Below are 10 crystals that contain germanium. For each one the table gives the formation energy and density of states near the Fermi level, as calculated with r2SCAN in VASP 6.6.1.

```
crystal      structure  formation energy (eV/atom)  DOS within 0.2 eV of the Fermi level (states/eV per atom)
GeSnS4            Cmmm                     -0.1621                                                      0.099
ZrRu3Si2Ge2         Pm                     -0.3587                                                      0.431
NiPtSiGe        P2_1/m                     -0.4867                                                      0.352
Ta2Si3Ge          F222                      0.3014                                                      0.536
W2MoSi5Ge           Cm                     -0.2754                                                      0.075
TiCoSiGe        Pmn2_1                     -0.3466                                                      0.513
Cs4Ge3S3          Fmm2                     -0.6730                                                      0.263
ThGe2             Cmcm                     -0.6589                                                      0.317
ZrHfSiGe        P2_1/m                     -0.8465                                                      0.286
Ti2SiGe         Pmc2_1                     -0.7054                                                      0.275
```

For density of states near the Fermi level, the extremes are Ta2Si3Ge (0.536 states/eV per atom), with the highest value, and W2MoSi5Ge (0.075 states/eV per atom), with the lowest value. In this table, formation energy and density of states near the Fermi level show no clear relation to each other. Whether every one of these crystals can be synthesised is not something these calculations answer, and a few are purely hypothetical.